For 7 films that contain gallium, the table gives the minimum direct gap, ionisation energy and surface energy as obtained from LDA calculations carried out with VASP 6.6.1.

| crystal | crystal structure | film | minimum direct gap (eV) | ionisation energy (eV) | surface energy (J/m²) |
|---|---|---|---|---|---|
| GaAlP2(100) | P-4m2 | 13.4 Å | 1.30 | 5.640 | 1.0 |
| Al2GaP3(11-20) | P3m1 | 7.7 Å | 1.43 | 5.784 | 1.0 |
| AlGaO3(001) | C2/m | 22.0 Å | 1.82 | 7.110 | 2.4 |
| Ga2S3(010) | Cc | 6.3 Å | 1.91 | 6.559 | 0.6 |
| Ga2O3(100) | C2/m | 17.7 Å | 2.39 | 7.303 | 0.8 |
| AlGaPN(11-20) | P3m1 | 3.5 Å | 2.43 | 5.775 | 0.6 |
| RbGaF4(100) | I-4m2 | 14.8 Å | 4.75 | 8.850 | 0.1 |

The surface energy ranges from 0.1 J/m² for RbGaF4(100) to 2.4 J/m² for AlGaO3(001). As a rule, though not always, a crystal with a higher surface energy has a smaller minimum direct gap.

An exception is found in AlGaO3(001) and GaAlP2(100), where the crystal with the higher surface energy, AlGaO3(001) (2.4 J/m² against 1.0 J/m²), has the larger minimum direct gap, 1.82 eV against 1.30 eV. If we separate the 4 crystals that contain aluminium from the others, their mean surface energy is 1.2 J/m² against 0.5 J/m².